Set: 8 crystals that contain cobalt. Quantities: mean nearest-neighbour distances. Source: r2SCAN calculations in VASP. The mean atomic mass is not a calculated result. It follows from the formula.

```
crystal      structure  mean nearest-neighbour distance (Å)  mean atomic mass (u)
CoHS2             Cmcm                                 1.93                  31.0
Fe2CoO4         spinel                                 1.98                  33.5
CoF2          P4_2/mnm                                 2.00                  32.3
ZrCo6Si2Ge4      P-6m2                                 2.39                  60.9
TaCo4W           P-6m2                                 2.45                 100.1
NbCo2Ag         P4/mmm                                 2.61                  79.7
HfVCo2          P4/mmm                                 2.63                  86.8
TaCoIrRu          Pmmm                                 2.68                 133.3
```

Top of the range in mean nearest-neighbour distance: TaCoIrRu, 2.68 Å. Bottom: CoHS2, 1.93 Å. In most cases, where the mean atomic mass is higher, the mean nearest-neighbour distance is larger. Not all pairs follow the trend. Fe2CoO4 has a higher mean atomic mass than CoF2 (33.5 u vs. 32.3 u). Its mean nearest-neighbour distance is smaller, though: 1.98 Å vs. 2.00 Å.